# Calculated minimum direct gap and ionisation energy of films that contain lead

The table contains 9 films that contain lead. For each crystal it shows the minimum direct gap and ionisation energy, calculated with LDA in SIESTA 5.4.2. Before these calculations, the structures had been relaxed with PBEsol, which is a different method.

| crystal | crystal structure | film | minimum direct gap (eV) | ionisation energy (eV) |
|---|---|---|---|---|
| Pb2TeS(11-20) | R-3m | 4.4 Å | 1.576 | 4.9 |
| PbTe(001) | rock salt | 16.1 Å | 0.790 | 4.7 |
| Pb5Te2S3(11-20) | R-3m | 4.3 Å | 1.435 | 4.8 |
| WPbS4(001) | I4_1/a | 15.5 Å | 0.847 | 6.1 |
| SnPbSeS(11-20) | R3m | 8.4 Å | 1.001 | 4.6 |
| CsPbBr3(010) | Pnma | 6.8 Å | 3.375 | 5.8 |
| Ba2PbO4(001) | I4/mmm | 13.3 Å | 1.631 | 3.8 |
| HfPbO3(001) | Pnma | 8.7 Å | 2.148 | 5.6 |
| Pb5SeS4(010) | Immm | 11.9 Å | 1.062 | 4.7 |

Among these crystals, the minimum direct gap ranges from 0.790 eV for PbTe(001) to 3.375 eV for CsPbBr3(010). There is no clear trend linking the minimum direct gap to the ionisation energy in this set of crystals. The mean minimum direct gap is 1.184 eV for the 5 crystals that contain sulfur and 1.986 eV for the crystals that do not.